# Young's modulus, bulk modulus, effective electron mass and Poisson's ratio of crystals of space group Immm

The table covers 8 crystals of space group Immm. Each row gives Young's modulus, bulk modulus, effective electron mass and Poisson's ratio as calculated with PBEsol, using the unnamed plane-wave code.

| crystal | Young's modulus (GPa) | bulk modulus (GPa) | electron mass (mₑ) | Poisson's ratio |
|---|---|---|---|---|
| Sc2InN3 | 315.93 | 200 | 0.4 | 0.237 |
| AlIn2N3 | 297.47 | 198 | 0.1 | 0.250 |
| Y2Se3 | 63.05 | 45 | 0.4 | 0.265 |
| Mg2SnSe3 | 83.79 | 60 | 0.3 | 0.269 |
| Ti2GeSnO8 | 271.11 | 214 | 0.6 | 0.289 |
| Li4AgBr2Cl3 | 42.99 | 35 | 0.5 | 0.295 |
| Hf2SiSnO8 | 260.39 | 221 | 0.4 | 0.304 |
| KAg2Cl3 | 18.85 | 35 | 0.3 | 0.411 |

On the whole, the Young's modulus rises with the bulk modulus: where the bulk modulus is higher, the Young's modulus tends to be higher too. Compare Hf2SiSnO8 with Sc2InN3. The bulk modulus is 221 GPa for Hf2SiSnO8 and 200 GPa for Sc2InN3. The Young's modulus is 260.39 GPa and 315.93 GPa. So Hf2SiSnO8 has the higher bulk modulus and yet the lower Young's modulus.